### Table of elastic constant C33 and elastic constant C11 for crystals of space group R-3

For 16 crystals of space group R-3, we calculated the elastic constant C33 and elastic constant C11 with MACE-MPA-0 in MACE 0.3.16, and the results are gathered in the table below. The mean atomic mass is not a calculated result. It follows directly from the chemical formula.

\begin{tabular}{lrrr}
\hline
crystal & mean atomic mass (u) & C33 (GPa) & C11 (GPa) \\
\hline
Al6WO12 & 28.3 & 330.7 & 345 \\
SiPbB2O6 & 35.3 & 147.6 & 332 \\
TiCdB2O6 & 27.8 & 138.6 & 291 \\
MgSnO3 & 38.2 & 219.7 & 279 \\
GePbB2O6 & 39.7 & 126.9 & 264 \\
MgZrO3 & 32.7 & 208.4 & 262 \\
NbAg2OsO6 & 59.5 & 225.3 & 255 \\
La2GaInO6 & 55.8 & 234.7 & 230 \\
SnPbB2O6 & 44.4 & 115.6 & 222 \\
La2TiPbO6 & 62.9 & 110.5 & 217 \\
Na2NbBiO6 & 44.4 & 173.4 & 216 \\
AlGa8Ni6 & 62.5 & 283.6 & 207 \\
Na2MgSi2O6 & 20.2 & 111.2 & 137 \\
PdPt3Se8 & 110.3 & 128.6 & 124 \\
ZnGeSe3 & 75.0 & 19.4 & 90 \\
AlGaSe3 & 66.7 & 56.7 & 82 \\
\hline
\end{tabular}

The highest elastic constant C11 in the table belongs to Al6WO12 (345 GPa). The lowest elastic constant C11 belongs to AlGaSe3 (82 GPa). Crystals with a higher elastic constant C11 mostly have a lower mean atomic mass, although this is a tendency rather than a strict rule. Not every pair follows this. Although GePbB2O6 has a higher elastic constant C11 than Na2MgSi2O6 (264 GPa against 137 GPa), its mean atomic mass is higher (39.7 u against 20.2 u). For the 3 crystals that contain selenium, the mean elastic constant C11 comes to 99 GPa. The remaining crystals average 251 GPa.